### Table of density, volume per atom and effective electron mass, crystals of space group I4mm

The table lists the density, volume per atom and effective electron mass of 6 crystals of space group I4mm, calculated with vdW-DF-cx in SIESTA 5.4.2. The mean atomic mass requires no calculation beyond the formula.

```
crystal,density (g/cm³),mean atomic mass (u),volume per atom (Å³),electron mass (mₑ)
La3YI4O4,5.9,89.77,25.12,0.92
LaY3I4O4,5.7,81.44,23.90,1.42
HfWO5,5.5,63.19,19.20,0.43
ZrHfPb2O6,9.0,78.01,14.34,0.31
ZrSnPb2O6,8.4,72.03,14.30,0.32
SrLaGaO4,6.4,51.46,13.36,0.74
```

Where the mean atomic mass is higher, the volume per atom is usually larger too. Compare ZrHfPb2O6 and HfWO5: mean atomic mass 78.01 u against 63.19 u, volume per atom 14.34 Å³ against 19.20 Å³. Despite the higher mean atomic mass, ZrHfPb2O6 has the smaller volume per atom. The mean volume per atom is 20.79 Å³ among the 3 crystals that contain lanthanum and 15.95 Å³ among the others. La3YI4O4 has the largest volume per atom in the table (25.12 Å³), and SrLaGaO4 has the smallest volume per atom (13.36 Å³). The results do not establish that every crystal can be made. Some of them exist only on paper.